Crystals that contain fluorine and their calculated mean nearest-neighbour distance, Poisson's ratio, shear modulus and Debye temperature

The following table summarizes the mean nearest-neighbour distance, Poisson's ratio, shear modulus and Debye temperature of 17 crystals that contain fluorine, as calculated with UPET 0.3.1 at the PET-MAD-S 1.6 level.

\begin{tabular}{lrrrrr}
\hline
crystal & structure & mean nearest-neighbour distance (Å) & Poisson's ratio & shear modulus (GPa) & elastic Debye temperature (K) \\
\hline
CsRbClF & P4/mmm & 3.129 & 0.275 & 9 & 172.4 \\
CsTiTlF6 & P3m1 & 2.137 & 0.301 & 13 & 197.1 \\
K2AgF4 & I4/mmm & 2.277 & 0.344 & 16 & 270.4 \\
Ba2HI2F & P-4m2 & 2.997 & 0.261 & 16 & 186.5 \\
NaAgAu2F8 & I422 & 2.034 & 0.331 & 17 & 219.4 \\
Ba2BrClF2 & P2\_1/m & 2.868 & 0.301 & 19 & 227.6 \\
Sc2In2P3F3 & C2 & 2.268 & 0.335 & 19 & 274.6 \\
Na4BrF3 & Pm-3m & 2.560 & 0.253 & 21 & 348.5 \\
RbLuF4 & R-3m & 2.284 & 0.299 & 28 & 288.0 \\
SrCd3F8 & Pm-3m & 2.356 & 0.367 & 29 & 314.8 \\
Ca2CdSe2F2 & P-4m2 & 2.482 & 0.286 & 29 & 309.0 \\
Na4HF3 & Pm-3m & 2.310 & 0.201 & 32 & 503.4 \\
K2CaMgF6 & Fm-3m & 2.197 & 0.286 & 32 & 448.8 \\
NaF & rock salt & 2.299 & 0.237 & 34 & 495.1 \\
InF3 & ReO3 type & 2.066 & 0.335 & 37 & 387.7 \\
ScF3 & ReO3 type & 2.015 & 0.306 & 42 & 530.6 \\
Al3GaF12 & Im-3m & 1.799 & 0.259 & 74 & 689.1 \\
\hline
\end{tabular}

Of all entries, Al3GaF12 shows the highest shear modulus (74 GPa) and CsRbClF the lowest (9 GPa). A tendency for the shear modulus to be higher in crystals whose Debye temperature is higher can be seen in the table. A deviation is observed for Na4HF3 compared with InF3. Its Debye temperature is higher (503.4 K against 387.7 K), but its shear modulus (32 GPa) is lower than that of InF3 (37 GPa).